## Calculated density of states near the Fermi level, mean nearest-neighbour distance and work function of films that contain germanium

In the table, 12 films that contain germanium appear with their density of states near the Fermi level, mean nearest-neighbour distance and work function. Each value was calculated with LDA in the unnamed plane-wave code.

| crystal | crystal structure | film | DOS within 0.2 eV of the Fermi level (states/eV per atom) | mean nearest-neighbour distance (Å) | work function (eV) |
|---|---|---|---|---|---|
| WSiGe(010) | Cmmm | 4.0 Å | 1.005 | 2.5322 | 4.7 |
| CoGe(100) | C2/m | 5.6 Å | 0.820 | 2.3114 | 4.8 |
| TiGe2(100) | Fddd | 3.7 Å | 0.724 | 2.4924 | 4.3 |
| NiGe(100) | Pnma | 7.9 Å | 0.549 | 2.3220 | 4.9 |
| CaGe(001) | – | 8 Å, Ca at the surface | 0.491 | 2.7783 | 3.8 |
| CaLaGe2(001) | – | 8 Å, La at the surface | 0.449 | 2.7872 | 2.9 |
| NiPdGe2(010) | Pmc2_1 | 17.8 Å | 0.399 | 2.3691 | 4.6 |
| SiGe2C(11-20) | R3m | 5.3 Å | 0.394 | 1.9935 | 5.0 |
| Ni2SiGe(100) | P2_1 | 18.2 Å | 0.384 | 2.3196 | 4.8 |
| Si3Ge3Sn2C2(11-20) | R3m | 5.6 Å | 0.304 | 2.1248 | 4.9 |
| Pt2SiGe(110) | Pmc2_1 | 9.3 Å | 0.280 | 2.4217 | 5.0 |
| TaGeC2(10-10) | P6_3mc | 5.6 Å | 0.247 | 1.9616 | 5.2 |

As a rule, though not without exceptions, the crystals with the larger work function were those with the smaller mean nearest-neighbour distance. Comparing Pt2SiGe(110) with CoGe(100) gave a counterexample. The work function of Pt2SiGe(110), 5.0 eV, was larger than that of CoGe(100), 4.8 eV, whereas its mean nearest-neighbour distance, 2.4217 Å, was larger than the 2.3114 Å found for CoGe(100). The largest mean nearest-neighbour distance in the table belonged to CaLaGe2(001), at 2.7872 Å, while TaGeC2(10-10) had the smallest mean nearest-neighbour distance, at 1.9616 Å.